For 11 films with (11-20) faces, the work function and density of states near the Fermi level were calculated with rev-vdW-DF2 using CP2K, and the results are given in the table. The calculations were carried out on structures that had already been relaxed with PBEsol.

| crystal | crystal structure | film | work function (eV) | DOS within 0.2 eV of the Fermi level (states/eV per atom) |
|---|---|---|---|---|
| AlB2(11-20) | P6/mmm | 9.0 Å | 4.97 | 0.175 |
| Lu2Hf3B10(11-20) | – | 8 Å, Lu at the surface | 3.45 | 0.338 |
| AgAu2Sn(11-20) | P-6m2 | 6.3 Å | 4.70 | 0.387 |
| Ti3AlN4(11-20) | P3m1 | 8.0 Å | 3.71 | 0.395 |
| Ba3Y2Si10(11-20) | – | 10 Å, Y at the surface | 4.54 | 0.443 |
| PtTeSe(11-20) | P3m1 | 3.9 Å | 4.40 | 0.477 |
| TaN(11-20) | WC type | 8.8 Å | 4.66 | 0.507 |
| CoNiSi4(11-20) | R-3m | 5.7 Å | 4.97 | 0.582 |
| BaPdAs(11-20) | – | 9 Å, Pd at the surface | 3.38 | 0.745 |
| Re3N(11-20) | P-6m2 | 4.2 Å | 4.84 | 1.073 |
| IrRu(11-20) | R-3m | 4.0 Å | 4.95 | 1.119 |

The highest density of states near the Fermi level in the table is found for IrRu(11-20) (1.119 states/eV per atom), and the lowest density of states near the Fermi level for AlB2(11-20) (0.175 states/eV per atom). For the crystals considered here, work function and density of states near the Fermi level vary largely independently of each other.